### Table of surface energy and band gap: films that contain indium

The surface energy and band gap of 7 films that contain indium were computed in the unnamed code at the PBEsol level and are listed here.

| crystal | crystal structure | film | surface energy (J/m²) | band gap (eV) |
|---|---|---|---|---|
| AlInAsP(11-20) | R3m | 16.3 Å | 0.619 | 0.86 |
| AlIn2Cu3O6(100) | C2/m | 5.1 Å | 1.342 | 1.07 |
| ScZnInO4(11-20) | R3m | 8.5 Å | 1.122 | 1.89 |
| In2PN(110) | Pmc2_1 | 6.6 Å | 0.677 | 1.00 |
| La4InTe3(100) | I4/mmm | 6.4 Å | 0.561 | 0.00 |
| In4AsP3(11-20) | P3m1 | 6.3 Å | 0.618 | 1.15 |
| In5Ag2(100) | C2/m | 5.0 Å | 0.608 | 0.00 |

The highest surface energy in the table belongs to AlIn2Cu3O6(100), at 1.342 J/m², and the lowest to La4InTe3(100), at 0.561 J/m². In most pairs, the crystal with the larger band gap also has the higher surface energy. Compare In4AsP3(11-20) with In2PN(110): the band gap is 1.15 eV against 1.00 eV, while the surface energy is 0.618 J/m² against 0.677 J/m², so In4AsP3(11-20) has the lower surface energy despite the larger band gap. Of the crystals listed, 3 contain phosphorus. Their mean surface energy is 0.638 J/m², while that of the others is 0.908 J/m².